Crystals that contain mercury: band gaps

The table lists the band gaps of 9 crystals that contain mercury, as calculated with r2SCAN in VASP 6.6.1. Prior to these calculations, the structures had been relaxed with PBE. Values of the mean atomic mass derive from the formula rather than from the calculations.

```
crystal       structure  mean atomic mass (u)  band gap (eV)
Hg6AsP            P-6m2                   164            0.0
ZnHgPb6Te8         P2/m                   158            0.6
ZnHgPbTe3          P3m1                   143            0.8
ZnHgPb6Se8         P2/m                   134            1.0
HgSnTeSe         P4/mmm                   131            0.0
HgZnTe2            P3m1                   130            0.3
HgSnTeS             R3m                   120            0.0
Zn3Hg2Te3Se2         Cm                   114            0.0
ZnHgPb6S8          P2/m                   110            1.3
```

For these crystals, the band gap shows no clear dependence on the mean atomic mass. The band gap falls steadily in the series ZnHgPb6S8 1.3 eV, ZnHgPb6Se8 1.0 eV, ZnHgPb6Te8 0.6 eV, in which a single element is replaced by the next one down its group.

No statement on whether these crystals can be made is implied by the calculations. Some of them have not been made and exist only on paper.